Results for crystals that contain cadmium: Poisson's ratio and minimum optical phonon frequency

Values of Poisson's ratio and minimum optical phonon frequency were calculated for 8 crystals that contain cadmium using r2SCAN in GPAW 26.7.0 and are tabulated here. Unlike the other columns, the mean atomic mass follows from the formula alone.

| crystal | structure | mean atomic mass (u) | Poisson's ratio | min. optical phonon at Γ (cm⁻¹) |
|---|---|---|---|---|
| BaCd2P2 | P-3m1 | 84.82 | 0.24 | 68 |
| LiCdBi | half-Heusler | 109.44 | 0.27 | 110 |
| Li2CdGe | Heusler | 49.73 | 0.31 | 85 |
| AlCd2CuTe4 | I-42m | 103.22 | 0.32 | 46 |
| AlCd2AgTe4 | I-42m | 108.76 | 0.34 | 33 |
| CdSe | wurtzite | 95.69 | 0.37 | 32 |
| InCd2AgSe4 | I-42m | 95.42 | 0.37 | 31 |
| CdAg2SiS4 | I-42m | 60.56 | 0.38 | 36 |

As a rule, the Poisson's ratio falls as the minimum optical phonon frequency rises, although individual crystals deviate. One exception is CdAg2SiS4 compared with CdSe. Its minimum optical phonon frequency of 36 cm⁻¹ exceeds the 32 cm⁻¹ of CdSe, while its Poisson's ratio of 0.38 is higher than the 0.37 of CdSe.